Mean nearest-neighbour distance and density of crystals of space group Pmn2_1

Each of the 7 crystals of space group Pmn2_1 below appears with its mean nearest-neighbour distance and density. The values come from calculations with PBEsol in VASP.

```
crystal,mean nearest-neighbour distance (Å),density (g/cm³)
Cs4PF,3.0131,3.66
Zr2AlSb,2.7745,6.66
GaInTe2,2.7543,6.74
SiGe7,2.4252,4.98
TaTeO,2.2919,10.18
CoNiSi2,2.2558,6.23
YTaO4,1.9413,4.25
```

Knowing the mean nearest-neighbour distance of a crystal here tells little about its density.